### Volume per atom and density of crystals that contain germanium: calculated values

The volume per atom and density of 9 crystals that contain germanium have been calculated with PET-MAD-S 1.6, using UPET. The results are collected in the following table. It should be kept in mind that the mean atomic mass is given by the formula alone.

| crystal | structure | volume per atom (Å³) | density (g/cm³) | mean atomic mass (u) |
|---|---|---|---|---|
| HfSi4GeN8 | P1 | 10.70 | 5.272 | 34 |
| LiGe2N3 | Cmc2_1 | 11.05 | 4.865 | 32 |
| Cd2Ge2Sb3P | C2 | 28.96 | 5.493 | 96 |
| GeS | NiAs type | 20.09 | 4.326 | 52 |
| GeSb2Te3Se | Imm2 | 31.50 | 5.859 | 111 |
| WSiGe | C2/m | 14.19 | 11.098 | 95 |
| GeSnC2 | Cm | 13.90 | 6.433 | 54 |
| LiAlGe | half-Heusler | 17.75 | 3.324 | 36 |
| Si2GeSn | Pmm2 | 24.12 | 4.259 | 62 |

The largest volume per atom in the table is found for GeSb2Te3Se (31.50 Å³), the smallest for HfSi4GeN8 (10.70 Å³). Where the volume per atom is larger, the mean atomic mass is mostly higher too. One exception is given by GeS, whose volume per atom (20.09 Å³) is larger than that of WSiGe (14.19 Å³) while its mean atomic mass (52 u) is lower than that of WSiGe (95 u). LiAlGe and GeSnC2 also depart from the tendency. Although a larger volume per atom is obtained for LiAlGe (17.75 Å³, compared with 13.90 Å³ for GeSnC2), its mean atomic mass of 36 u is lower than the 54 u found for GeSnC2.